For 18 crystals of space group P-6m2 that contain carbon I calculated the elastic constant C33 and electron mean free path at 300 K with r2SCAN in the unnamed plane-wave code. The results are in the table that follows.

| crystal | C33 (GPa) | electron mean free path at 300 K (nm) |
|---|---|---|
| NbMo2CN2 | 840 | 11 |
| W2SiC | 609 | 8 |
| Ta2NbCN2 | 837 | 7 |
| Nb2VCN2 | 826 | 8 |
| TiNbAlC | 296 | 10 |
| NbW2C3 | 892 | 6 |
| VWC2 | 844 | 2 |
| ZrVC2 | 521 | 5 |
| TaW2C3 | 913 | 6 |
| NbW2CN2 | 855 | 8 |
| NbAlWC | 340 | 7 |
| Mo2SiC | 537 | 7 |
| Mo2GeC | 496 | 7 |
| TaNb2CN2 | 813 | 7 |
| W2MoC3 | 956 | 23 |
| Nb2SiC | 446 | 4 |
| Mo2AlC | 409 | 4 |
| TaMoC2 | 834 | 3 |

Elastic constant C33 and electron mean free path at 300 K do not appear to be related in any obvious way here. A close match in elastic constant C33 does not mean a close match in electron mean free path at 300 K. NbMo2CN2 (840 GPa) and VWC2 (844 GPa) show this, with electron mean free paths at 300 K of 11 nm and 2 nm. Averaged over the 3 crystals that contain aluminium, the elastic constant C33 is 348 GPa, against 748 GPa for the rest.